The table below lists the Debye temperature and volume per atom of 7 crystals of space group P-43m. I calculated all values with GFN1-xTB in tblite 0.8.0.

| crystal | elastic Debye temperature (K) | volume per atom (Å³) |
|---|---|---|
| B4AsP3 | 866.7 | 12.255 |
| InB3N4 | 807.0 | 8.201 |
| Ge5C3 | 467.6 | 15.310 |
| Al4AsP3 | 437.0 | 21.426 |
| Ga4AsP3 | 348.0 | 22.823 |
| Ge5Sn3 | 232.8 | 27.104 |
| TaSi3Ge4 | 229.3 | 22.911 |

- B4AsP3 has the highest Debye temperature here (866.7 K), while TaSi3Ge4 sits at the other end with 229.3 K.
- I see a general tendency for the volume per atom to be smaller when the Debye temperature is higher. It is a tendency, not a law.
- The tendency does not hold for B4AsP3 compared with InB3N4. Although the Debye temperature of B4AsP3 is higher (866.7 K against 807.0 K), its volume per atom, 12.255 Å³, is larger than the 8.201 Å³ of InB3N4.
- Consider B4AsP3 866.7 K, Al4AsP3 437.0 K, Ga4AsP3 348.0 K. Each step swaps one element for the next one down its group, and each step brings a fall in Debye temperature.
- Averaging the Debye temperature gives 309.9 K for the 3 crystals that contain germanium and 614.7 K for all the others.